For 11 crystals of space group I4/mmm that contain oxygen I calculated the band gaps with PBE, using FLEUR, and collected the results in the table below. The mean atomic mass column needs no calculation at all, since the formula fixes it.

```
crystal   band gap (eV)  mean atomic mass (u)
Ca2SiO4            4.36                 24.61
Ca4P2O             1.28                 34.04
Cd2SiO4            0.40                 45.27
Sr3Mo2O7           0.00                 47.23
Sr4N2O             0.00                 56.36
Pr2CuO4            0.00                 58.48
Sr4P2O             1.24                 61.20
Sr4As2O            1.22                 73.76
Sr4Sb2O            1.01                 87.14
Bi2SeO2            0.40                105.79
Sr4Bi2O            0.91                112.06
```

In this table I can't see any clear relation between band gap and mean atomic mass.